Computed maximum atomic spin moment and volume per atom of crystals of space group Fmm2

This page collects the maximum atomic spin moment and volume per atom of 15 crystals of space group Fmm2, as calculated with PBE+U in VASP. The column for mean atomic mass is derived from the formula alone and is not a calculated result.

```
crystal      max. spin moment of an atom (μB)  volume per atom (Å³)  mean atomic mass (u)
Cd4Co6MoO16                              2.98                  16.4                  42.8
Ca4Mn6MoO16                              3.72                  16.0                  31.2
Mg4Ni6O13                                2.07                  13.4                  28.6
Sr4V2TlO9                                0.83                  14.5                  50.0
KBa2Co3O6                                1.73                  15.8                  48.9
SrCr3Pb2O9                               2.85                  12.0                  53.5
Li3VO3                                   1.70                  10.6                  17.1
Ba4Co6MoO16                              2.94                  18.4                  46.5
Ca4Co6MoO16                              2.95                  16.3                  32.1
Sr2FeNiO5                                4.18                  14.0                  41.1
Sr4Co6MoO16                              2.95                  17.3                  39.1
Ca4Fe6MoO16                              4.21                  17.5                  31.4
Sr4Fe6SbO12                              4.20                  20.8                  43.4
Sr4Fe6MoO16                              4.20                  18.8                  38.4
Ca4Ni6O13                                2.07                  15.9                  31.3
```

There is a general tendency here: where the volume per atom is larger, the maximum atomic spin moment is usually larger as well. One exception is Ba4Co6MoO16 against Sr2FeNiO5: Ba4Co6MoO16 has the larger volume per atom (18.4 Å³ against 14.0 Å³), yet its maximum atomic spin moment is smaller, at 2.94 μB compared with 4.18 μB. The volume per atom of Ca4Mn6MoO16 and of KBa2Co3O6 is nearly identical, at 16.0 Å³ and 15.8 Å³, yet the maximum atomic spin moment is 3.72 μB for Ca4Mn6MoO16 and 1.73 μB for KBa2Co3O6. The maximum atomic spin moment is largest for Ca4Fe6MoO16 and smallest for Sr4V2TlO9, at 4.21 μB and 0.83 μB respectively.